Calculated band gap, effective hole mass and effective electron mass of crystals that contain chlorine

This report covers 7 crystals that contain chlorine. Their band gap, effective hole mass and effective electron mass were obtained from PBE calculations carried out in FLEUR and are given in the following table. All calculations start from structures that had previously been relaxed with PBEsol. Unlike the other columns, the mean atomic mass was not calculated but derived from the formula.

\begin{tabular}{lrrrrr}
\hline
crystal & structure & band gap (eV) & hole mass (mₑ) & mean atomic mass (u) & electron mass (mₑ) \\
\hline
YClO & P4/nmm & 4.99 & 0.980 & 46.8 & 0.530 \\
PbCl2 & fluorite & 3.38 & 1.345 & 92.7 & 0.463 \\
YBi2ClO4 & P4/mmm & 1.43 & 0.937 & 75.8 & 0.261 \\
CsKAgSbCl6 & F-43m & 1.20 & 0.367 & 61.4 & 0.358 \\
Sr2H2BrCl & P4mm & 3.84 & 0.822 & 48.8 & 0.532 \\
Ag6ICl5 & Cmmm & 0.67 & 0.496 & 79.3 & 0.244 \\
K2AgSbCl6 & Fm-3m & 1.17 & 0.357 & 52.1 & 0.359 \\
\hline
\end{tabular}

The table shows a tendency for band gap and effective electron mass to increase together, though not without exceptions. YBi2ClO4 and K2AgSbCl6 form an exception: the larger band gap belongs to YBi2ClO4 (1.43 eV, compared with 1.17 eV), whereas its effective electron mass (0.261 mₑ) is smaller than that of K2AgSbCl6 (0.359 mₑ).